Using VASP, PBE+D3(BJ) calculations were carried out for 9 crystals of space group P-31m. The table holds their calculated formation energy and maximum atomic spin moment. The mean atomic mass column followed directly from each formula and was not calculated.

| crystal | formation energy (eV/atom) | max. spin moment of an atom (μB) | mean atomic mass (u) |
|---|---|---|---|
| CoRuBr6 | -0.515 | 0.7 | 80 |
| RhRuBr6 | -0.528 | 0.7 | 85 |
| RuSbBr6 | -0.607 | 0.6 | 88 |
| TiVI6 | -0.961 | 2.1 | 108 |
| ScVI6 | -1.147 | 1.9 | 107 |
| ScVBr6 | -1.477 | 1.8 | 72 |
| TiVCl6 | -1.521 | 1.8 | 39 |
| ScVCl6 | -1.718 | 1.8 | 39 |
| ScVF6 | -3.126 | 1.8 | 26 |

The formation energy was highest for CoRuBr6, with -0.515 eV/atom, and lowest for ScVF6, with -3.126 eV/atom. Crystals with a higher formation energy mostly had a higher mean atomic mass as well. An exception appeared between CoRuBr6 and TiVI6. The formation energy was -0.515 eV/atom for CoRuBr6 and -0.961 eV/atom for TiVI6, but the mean atomic mass was 80 u and 108 u, so the mean atomic mass of CoRuBr6 was lower. The mean formation energy was -1.658 eV/atom for the 6 crystals that contain vanadium and -0.550 eV/atom for all other entries.